This table gives the minimum optical phonon frequency, effective electron mass and minimum direct gap of 16 crystals that contain lanthanum as calculated with PBEsol in VASP. The mean atomic mass in the table is not a calculated result but follows directly from the formula.

```
crystal,min. optical phonon at Γ (cm⁻¹),electron mass (mₑ),minimum direct gap (eV),mean atomic mass (u)
LaScAl2O6 (Fm-3m),-314.06,0.7,1.783,33.4
LaYAl2O6 (Fm-3m),-236.42,0.5,3.048,37.8
LaTiAlGeO6 (F-43m),-202.71,0.4,2.652,38.2
LaTiAlSnO6 (F-43m),-147.63,1.4,2.083,42.8
LaAlO3 (P-3m1),-129.17,0.4,2.758,42.8
LaScAl2O6 (Imm2),-124.00,1.6,3.699,33.4
LiLaO2 (R-3m),-110.62,0.6,4.332,44.5
LaAl2InO6 (R32),-107.56,0.3,1.961,40.4
La2Ti2O7 (Fd-3m),-68.79,0.9,2.869,44.1
La2AlGaO6 (I4/m),-62.71,0.6,3.617,47.1
La2MgTiO6 (R-3),-50.09,2.1,3.322,44.6
RbLaSn2O6 (P4/mmm),17.04,0.2,1.794,55.8
La2CdSnO6 (P2_1/c),23.47,0.6,1.313,60.5
KLaHfO4 (P4/nmm),43.53,1.1,3.513,60.1
LaSc4InN6 (C2/m),57.36,0.4,1.388,43.1
LaCN2Cl (P2_1/m),75.90,2.0,3.623,42.9
```

In most pairs of crystals, the one with the higher minimum optical phonon frequency also has the higher mean atomic mass. Compare LaCN2Cl with La2AlGaO6: although LaCN2Cl has the higher minimum optical phonon frequency, 75.90 cm⁻¹ as opposed to -62.71 cm⁻¹, its mean atomic mass (42.9 u) is lower than that of La2AlGaO6 (47.1 u). Likewise, the minimum optical phonon frequency of LaSc4InN6 is higher than that of La2MgTiO6, with 57.36 cm⁻¹ against -50.09 cm⁻¹, while the mean atomic mass of LaSc4InN6 is lower, at 43.1 u against 44.6 u. The minimum optical phonon frequency spans from -314.06 cm⁻¹ for LaScAl2O6 (Fm-3m) to 75.90 cm⁻¹ for LaCN2Cl. In the phonon table, negative frequencies stand for imaginary ones. An imaginary frequency means that the structure is not stable in this form.